## Calculated effective electron mass, band gap, volume per atom and effective hole mass for crystals of space group P1

For 9 crystals of space group P1, we calculated the effective electron mass, band gap, volume per atom and effective hole mass with r2SCAN, using the unnamed code. The results are collected in the following table.

| crystal | electron mass (mₑ) | band gap (eV) | volume per atom (Å³) | hole mass (mₑ) |
|---|---|---|---|---|
| Al5Ga2InSb4As4 | 0.2 | 0.3 | 27.3 | 0.230 |
| AlGaIn2Se4S2 | 0.1 | 0.5 | 22.2 | 0.596 |
| Zn4Cd8Te4Se3S5 | 0.1 | 1.2 | 27.2 | 0.343 |
| Mg2ZnCd2HgTe6 | 0.1 | 1.4 | 33.6 | 0.268 |
| Mg2Cd2HgTe2Se3 | 0.1 | 1.4 | 30.5 | 0.320 |
| B3PC6N2 | 0.4 | 2.0 | 6.7 | 0.359 |
| ScAlGa6O12 | 0.3 | 3.5 | 10.7 | 4.639 |
| SiGeSnO6 | 0.5 | 3.7 | 14.4 | 3.742 |
| ScInSiGeO7 | 0.5 | 4.0 | 12.2 | 2.133 |

In most cases, the crystal with the larger volume per atom has the smaller effective hole mass. SiGeSnO6 and B3PC6N2 go against this tendency. With a volume per atom of 14.4 Å³, SiGeSnO6 is above B3PC6N2 (6.7 Å³), while the effective hole mass of SiGeSnO6, 3.742 mₑ, is larger than that of B3PC6N2, 0.359 mₑ. The volume per atom is largest for Mg2ZnCd2HgTe6 (33.6 Å³) and smallest for B3PC6N2 (6.7 Å³). Among the entries, 3 crystals contain cadmium. Their volume per atom averages 30.4 Å³, and that of the other crystals 15.6 Å³.